## Crystals of space group C2/m and their band gaps

For 10 crystals of space group C2/m, the band gaps were calculated with PBEsol+D3(BJ), using SIESTA, and the results are collected in the following table. All structures were first relaxed with PBEsol, and the calculations were then performed on them. The column with the mean atomic mass requires no calculation, since it is determined by the formula alone.

```
crystal     band gap (eV)  mean atomic mass (u)
In2Ag3BiO6            1.8                 71.52
In2Ge2O7              1.9                 44.26
NaAgO2                0.6                 40.71
Ga2O3                 2.1                 37.49
In2Si2O7              2.8                 36.16
AlGaO3                3.2                 28.94
K4AlCuF8              1.2                 28.49
Si3SnO8               3.1                 27.58
Mg3ZnO4               3.3                 25.29
Al2O3                 4.4                 20.39
```

In general, a higher mean atomic mass goes together with a smaller band gap. Not every pair follows this pattern. For Ga2O3 the mean atomic mass is 37.49 u and for K4AlCuF8 it is 28.49 u, so Ga2O3 has the higher mean atomic mass, yet the band gap of Ga2O3, 2.1 eV, is larger than the 1.2 eV of K4AlCuF8.

A further exception is found when In2Ag3BiO6 is compared with NaAgO2: In2Ag3BiO6 has the higher mean atomic mass (71.52 u against 40.71 u), yet its band gap is larger than that of NaAgO2 (1.8 eV against 0.6 eV). AlGaO3 (mean atomic mass 28.94 u, band gap 3.2 eV) and K4AlCuF8 (mean atomic mass 28.49 u, band gap 1.2 eV) agree closely in the first property and differ clearly in the second. The largest band gap is found for Al2O3 and the smallest for NaAgO2.